For 7 crystals of space group C2/m, the table gives densities of states near the Fermi level. The values come from rev-vdW-DF2 calculations that I run in Quantum ESPRESSO 7.5. The mean atomic mass is taken from the formula, not from the calculations.

| crystal | mean atomic mass (u) | DOS within 0.2 eV of the Fermi level (states/eV per atom) |
|---|---|---|
| CoAuBi4 | 182 | 0.6 |
| CoAuSb4 | 124 | 0.6 |
| CoAuAs4 | 93 | 0.5 |
| RuSe4 | 83 | 0.3 |
| PdSb2S6 | 60 | 0.3 |
| Nb2PdS6 | 54 | 0.2 |
| BSbN2 | 40 | 0.1 |

The mean density of states near the Fermi level is 0.6 states/eV per atom among the crystals that contain gold (there are 3) and 0.2 states/eV per atom among the others. I see a tendency for the mean atomic mass to be higher in crystals whose density of states near the Fermi level is higher.